Below are 9 crystals that contain dysprosium with their volume per atom, net spin moment per atom outside the frozen 4f shells and formation energy, each calculated with PBE using VASP.

```
crystal,structure,volume per atom (Å³),"net moment per atom, without frozen 4f (μB)",formation energy (eV/atom)
Dy4CdNi,F-43m,25.4,0.00,-0.312
Dy2Al7Ni,I4_1md,18.8,0.00,-0.426
TbDy2CoAu2,P2_1/m,22.6,0.00,-0.625
Dy2Ni12As7,P-6,13.8,0.00,-0.534
Dy3Mn2Be7,R-3m,14.0,0.34,0.038
Dy6Mn23Ge,Fm-3m,15.5,0.69,0.054
Dy2Mn4NiSi4,C2/m,15.4,0.78,-0.283
DyCo10Mo2,Immm,12.7,0.96,-0.037
DyFe8Co4,I4/mmm,12.6,1.83,-0.026
```

The 3 crystals that contain cobalt have a mean net spin moment per atom outside the frozen 4f shells of 0.93 μB, and the others one of 0.30 μB. As a rule, the volume per atom is smaller where the net spin moment per atom outside the frozen 4f shells is larger, with some exceptions. Compare Dy6Mn23Ge and Dy2Ni12As7. The net spin moment per atom outside the frozen 4f shells is larger for Dy6Mn23Ge (0.69 μB against 0.00 μB), but the volume per atom of Dy6Mn23Ge is larger (15.5 Å³ against 13.8 Å³), contrary to the trend.

PBE tends to give slightly larger volumes than measurements do, and hence slightly lower densities.